**Table of band gaps: crystals of two elements**

LDA calculations in GPAW gave the band gaps listed here for 9 crystals of two elements. Each structure was first relaxed with PBE+D3(BJ). The mean atomic mass is not a calculated result but follows from the formula.

\begin{tabular}{lrrr}
\hline
crystal & structure & band gap (eV) & mean atomic mass (u) \\
\hline
YCl & R-3m & 0.00 & 62.18 \\
TaS2 & R-3m & 0.00 & 81.69 \\
MoN & WC type & 0.00 & 54.98 \\
TeSe5 & P1 & 0.19 & 87.08 \\
CdSe & P3\_221 & 0.32 & 95.69 \\
ZnO & P6\_3/mmc & 0.68 & 40.69 \\
HgS & P3\_221 & 1.18 & 116.33 \\
BiBr3 & C2/m & 2.51 & 112.17 \\
SeF4 & P2\_12\_12\_1 & 4.01 & 30.99 \\
\hline
\end{tabular}

In this table, band gap and mean atomic mass show no clear relation.